### Computed work function, maximum atomic spin moment, density of states near the Fermi level and surface energy of films that contain manganese

Listed below are the work function, maximum atomic spin moment, density of states near the Fermi level and surface energy of 10 films that contain manganese. The values were calculated with GPAW at the PBEsol level.

```
crystal         crystal structure    film  work function (eV)  max. spin moment of an atom (μB)  DOS within 0.2 eV of the Fermi level (states/eV per atom)  surface energy (J/m²)
RbMnSb(100)                P4/nmm   9.2 Å               2.555                               3.5                                                        0.8                  0.407
MnSiSb2(11-20)               P3m1   6.0 Å               4.794                               3.7                                                        0.5                  0.417
MnO(001)                rock salt  10.8 Å               3.120                               4.2                                                        0.5                  0.600
CaMn2P2(11-20)              P-3m1   3.7 Å               3.795                               2.7                                                        0.6                  1.369
MnNiSb(110)          half-Heusler   4.1 Å               4.473                               3.6                                                        0.6                  1.430
TiMnGa2(110)                 Pmmm   6.6 Å               4.480                               2.8                                                        0.8                  1.458
MnFeGe2(100)                 P2_1   4.6 Å               4.655                               2.5                                                        0.7                  1.500
MnAl2Cu(110)               P4/mmm   5.9 Å               4.731                               2.8                                                        0.6                  1.728
Mn2GaB(010)                Pmn2_1   6.5 Å               4.510                               2.7                                                        0.6                  1.743
NbMn(010)                    Cmmm   6.7 Å               4.443                               1.8                                                        1.1                  2.263
```

In most cases, the surface energy is lower where the maximum atomic spin moment is larger. One counterexample is found in MnO(001), whose maximum atomic spin moment is larger than that of RbMnSb(100) (4.2 μB against 3.5 μB) while its surface energy is higher (0.600 J/m² against 0.407 J/m²). A similar exception is presented by TiMnGa2(110) and CaMn2P2(11-20). For TiMnGa2(110), a larger maximum atomic spin moment was calculated (2.8 μB, compared with 2.7 μB for CaMn2P2(11-20)), but the surface energy obtained for TiMnGa2(110) (1.458 J/m²) is higher than that of CaMn2P2(11-20), which amounts to 1.369 J/m².